# Table of density of states near the Fermi level, density and mean nearest-neighbour distance for crystals that contain nitrogen

Below are the density of states near the Fermi level, density and mean nearest-neighbour distance for 8 crystals that contain nitrogen. All values were calculated with r2SCAN+D3(BJ) using VASP.

```
crystal	structure	DOS within 0.2 eV of the Fermi level (states/eV per atom)	density (g/cm³)	mean nearest-neighbour distance (Å)
ZnSnN2	P-6m2	0.23	6.0	1.98
CuN2	fluorite	0.31	5.7	2.05
GaB2PN2	P3m1	0.12	4.4	1.72
MoN	WC type	0.53	9.1	2.17
ZnSiN2	P-6m2	0.25	4.4	1.80
Cu4SnN4	P-43m	0.68	6.7	2.02
W2N3	P6_3/mmc	0.36	12.2	2.05
NbNCl	Pmn2_1	0.34	4.2	2.07
```

A higher density of states near the Fermi level mostly goes with a larger mean nearest-neighbour distance in this table. The tendency does not hold for Cu4SnN4 and NbNCl: Cu4SnN4 has the higher density of states near the Fermi level, 0.68 states/eV per atom against 0.34 states/eV per atom, but a smaller mean nearest-neighbour distance, 2.02 Å against 2.07 Å. For the density of states near the Fermi level, the extremes are Cu4SnN4 at 0.68 states/eV per atom and GaB2PN2 at 0.12 states/eV per atom.